Calculated lattice parameter c, heat capacity at 300 K and elastic constant C33 of crystals of space group P4/nmm that contain fluorine

For 8 crystals of space group P4/nmm that contain fluorine, the lattice parameter c, heat capacity at 300 K and elastic constant C33 given below were obtained from PBEsol calculations performed with VASP.

| crystal | c (Å) | isobaric heat capacity at 300 K (J/(K·mol of atoms)) | C33 (GPa) |
|---|---|---|---|
| SrZnPF | 8.917 | 23.45 | 92.22 |
| SrZnAsF | 9.028 | 24.00 | 79.63 |
| CaZnSbF | 9.120 | 24.27 | 74.17 |
| BaZnAsF | 9.399 | 24.23 | 74.10 |
| BaClF | 7.158 | 24.47 | 68.14 |
| SrZnSbF | 9.333 | 24.32 | 61.15 |
| BaBrF | 7.420 | 24.74 | 55.64 |
| BaIF | 7.901 | 24.97 | 34.89 |

The highest heat capacity at 300 K in the table is that of BaIF, at 24.97 J/(K·mol of atoms), whereas SrZnPF, at 23.45 J/(K·mol of atoms), has the lowest. Crystals with a higher heat capacity at 300 K tend to have a lower elastic constant C33. An exception is CaZnSbF: its heat capacity at 300 K (24.27 J/(K·mol of atoms)) is higher than that of BaZnAsF (24.23 J/(K·mol of atoms)), yet its elastic constant C33 (74.17 GPa) is higher than that of BaZnAsF (74.10 GPa). In the series SrZnPF 23.45 J/(K·mol of atoms), SrZnAsF 24.00 J/(K·mol of atoms), SrZnSbF 24.32 J/(K·mol of atoms), the heat capacity at 300 K increases consistently as one element moves down its group. Separating the 5 crystals that contain zinc from the others gives mean values of the heat capacity at 300 K of 24.05 J/(K·mol of atoms) and 24.73 J/(K·mol of atoms), respectively.